**Computed surface energy relative to the bulk and H2, electron affinity, ionisation energy and band gap of films that contain silicon**

The table summarizes the surface energy relative to the bulk and H2, electron affinity, ionisation energy and band gap computed for 9 films that contain silicon, using the r2SCAN method as implemented in VASP 6.6.1.

```
crystal,crystal structure,film,surface energy against bulk and H2 (J/m²),electron affinity (eV),ionisation energy (eV),band gap (eV)
SiSn(10-10),P-3m1,"3.7 Å, H-capped",0.25,3.2,5.0,1.8
SiGe(100),Iba2,"10.2 Å, H-capped",0.13,3.9,4.3,0.4
SiC(10-10),wurtzite,"13.3 Å, H-capped",0.01,2.1,5.1,3.0
Si3Sn(100),P2/m,"22.8 Å, H-capped",0.24,3.9,4.4,0.5
SiGe2(100),C2/m,"5.9 Å, H-capped",0.24,2.9,4.7,1.7
SiGe3(11-20),R3m,"7.9 Å, H-capped",0.29,3.2,4.6,1.4
Si2Ge(11-20),P3m1,"7.8 Å, H-capped",0.19,3.3,4.8,1.5
SiGeSn2(11-20),P3m1,"4.2 Å, H-capped",0.18,2.9,5.5,2.5
Si3Ge(010),Pmc2_1,"6.7 Å, H-capped",0.22,3.5,4.7,1.3
```

A higher ionisation energy is generally accompanied by a larger band gap, although the trend is not strict. An exception is provided by Si2Ge(11-20) and SiGe2(100): Si2Ge(11-20) has the higher ionisation energy (4.8 eV against 4.7 eV), yet its band gap is smaller (1.5 eV against 1.7 eV). The highest ionisation energy is found for SiGeSn2(11-20) (5.5 eV), the lowest for SiGe(100) (4.3 eV).